We calculated the volume per atom, longitudinal speed of sound and bulk modulus of 11 crystals of three elements with MACE-MPA-0, using MACE 0.3.16, and the results are given below.

```
crystal       structure  volume per atom (Å³)  longitudinal speed of sound (km/s)  bulk modulus (GPa)
YScO3          P6_3/mmc                13.858                                7.19                 140
Fe2Ni9Pt           Cmmm                11.530                                5.77                 211
ZrSnC2             P3m1                16.224                                5.76                 142
AlGaW6             Pm-3                15.543                                5.43                 289
CdSnO3              R32                13.371                                5.39                 138
Ba2SrSi6           C2/m                24.848                                4.92                  55
MnCdS2             R-3m                19.413                                4.67                  73
Si3Ge4Sn3            Cm                25.623                                4.44                  60
CaZn3Cu2           Cmmm                16.794                                4.29                  65
GdNiBi     half-Heusler                23.280                                3.94                  93
La2CdSi            Amm2                28.963                                3.51                  45
```

A larger volume per atom tended to go with a lower bulk modulus. ZrSnC2 and CdSnO3 went against this. ZrSnC2 had the larger volume per atom, 16.224 Å³ against 13.371 Å³, but its bulk modulus, 142 GPa, was higher than the 138 GPa of CdSnO3. For the crystals that contain silicon, 3 in all, the mean volume per atom came to 26.478 Å³. The others averaged 16.252 Å³.